Computed substitution energy, change in volume per atom, distance to the site's neighbours and maximum gap near the Fermi level of silver-doped crystals that contain sulfur

The following table summarizes calculated substitution energy, change in volume per atom, distance to the site's neighbours and maximum gap near the Fermi level for 11 silver-doped crystals that contain sulfur. The calculations employed r2SCAN as implemented in the unnamed code.

```
crystal     crystal structure                      defect  substitution energy (eV)  change in volume (%)  mean distance to neighbours (Å)  max. gap near the Fermi level (eV)
MgHgS2                     Cm  Ag-doped, cell of 32 atoms                       4.0                  0.17                            2.513                                 1.3
ZnS               zinc blende  Ag-doped, cell of 54 atoms                       2.7                  0.58                            2.469                                 2.4
MgIn2S4                spinel  Ag-doped, cell of 28 atoms                       3.7                  0.17                            2.504                                 2.0
Mg7ZnS8                  Cmmm  Ag-doped, cell of 48 atoms                       4.1                  0.45                            2.639                                 1.8
CuInS2                  I-42d  Ag-doped, cell of 32 atoms                       1.8                 −0.66                            2.498                                 0.4
Zn2Cd2HgS5                R3m  Ag-doped, cell of 40 atoms                       2.4                  0.60                            2.527                                 1.1
In2S3                    R-3c  Ag-doped, cell of 40 atoms                       3.1                 −0.35                            2.609                                 0.4
CuSbS2                   Pnma  Ag-doped, cell of 32 atoms                       0.9                 −0.24                            2.480                                 0.8
Cu2ZnSnS4               I-42m  Ag-doped, cell of 40 atoms                       0.5                  1.47                            2.505                                 0.3
MgS                    P6_3mc  Ag-doped, cell of 32 atoms                       4.2                  0.30                            2.525                                 3.3
Zn2GaCuS4               I-42m  Ag-doped, cell of 32 atoms                       2.1                  1.15                            2.473                                 1.7
```

In general, the substitution energy is higher where the maximum gap near the Fermi level is larger, although the relation is not strict. This tendency is not without exceptions. Although Ag-doped ZnS has the larger maximum gap near the Fermi level (2.4 eV against 1.3 eV for Ag-doped MgHgS2), its substitution energy of 2.7 eV is lower than that of Ag-doped MgHgS2, 4.0 eV. Another deviation is found for Ag-doped Zn2GaCuS4 relative to Ag-doped In2S3. Despite a larger maximum gap near the Fermi level (1.7 eV versus 0.4 eV), Ag-doped Zn2GaCuS4 has a substitution energy of 2.1 eV, which is lower than the 3.1 eV obtained for Ag-doped In2S3. The highest substitution energy in the table, 4.2 eV, belongs to Ag-doped MgS, and the lowest, 0.5 eV, to Ag-doped Cu2ZnSnS4. For the 4 entries that contain copper, the mean substitution energy amounts to 1.3 eV, as against 3.5 eV for the rest. Only neutral defects are treated, and the energies are referenced to the pure elements as the source and sink of exchanged atoms.